# Effective hole mass, density and minimum direct gap of crystals that contain phosphorus

Below are the effective hole mass, density and minimum direct gap for 8 crystals that contain phosphorus. All values come from PBE calculations that I ran in Quantum ESPRESSO.

```
crystal           hole mass (mₑ)  density (g/cm³)  minimum direct gap (eV)
B4PN3 (P-43m)              0.425              3.3                      1.7
Ga4As3P (Amm2)             0.076              4.8                      0.4
In2PCl (Pmn2_1)            0.478              4.7                      0.5
LiPO2 (R-3m)               1.028              2.9                      1.5
Al3InP4 (R3m)              0.341              3.0                      1.9
GaPSe4 (I-4)               0.746              4.1                      1.8
Li4PH (I4_1/a)             1.295              1.2                      1.7
AlIn2As2P (Imm2)           0.076              4.6                      0.3
```

Crystals with a larger effective hole mass tend to have a lower density, though not in every case. I find that In2PCl and Al3InP4 break the tendency. In2PCl has the larger effective hole mass (0.478 mₑ to 0.341 mₑ), while its density, 4.7 g/cm³, is higher than that of Al3InP4, 3.0 g/cm³. No crystal in the table exceeds Ga4As3P in density (4.8 g/cm³), and none falls below Li4PH (1.2 g/cm³).